We calculated the Poisson's ratio, volume per atom and density of states near the Fermi level of 7 crystals of two elements with LDA, using SIESTA 5.4.2, and collected the results in the table below.

```json
[
  {"crystal": "Ru3W (Pmmm)", "Poisson's ratio": 0.2898, "volume per atom (Å³)": 13.78, "DOS within 0.2 eV of the Fermi level (states/eV per atom)": 0.9},
  {"crystal": "MnSi (CsCl type)", "Poisson's ratio": 0.2946, "volume per atom (Å³)": 10.41, "DOS within 0.2 eV of the Fermi level (states/eV per atom)": 0.9},
  {"crystal": "SiSn (rock salt)", "Poisson's ratio": 0.3411, "volume per atom (Å³)": 21.73, "DOS within 0.2 eV of the Fermi level (states/eV per atom)": 0.5},
  {"crystal": "Mg3P (Cu3Au type)", "Poisson's ratio": 0.3462, "volume per atom (Å³)": 18.38, "DOS within 0.2 eV of the Fermi level (states/eV per atom)": 0.4},
  {"crystal": "Al2Pt (antifluorite)", "Poisson's ratio": 0.3617, "volume per atom (Å³)": 16.89, "DOS within 0.2 eV of the Fermi level (states/eV per atom)": 0.4},
  {"crystal": "AlCu3 (Fm-3m)", "Poisson's ratio": 0.3711, "volume per atom (Å³)": 11.46, "DOS within 0.2 eV of the Fermi level (states/eV per atom)": 0.3},
  {"crystal": "BiO2 (I4_1/amd)", "Poisson's ratio": 0.4354, "volume per atom (Å³)": 17.81, "DOS within 0.2 eV of the Fermi level (states/eV per atom)": 0.3}
]
```

The calculations placed BiO2 at the top of the range in Poisson's ratio, with 0.4354, and Ru3W at the bottom, with 0.2898. Across the table, the Poisson's ratio mostly decreased where the density of states near the Fermi level increased.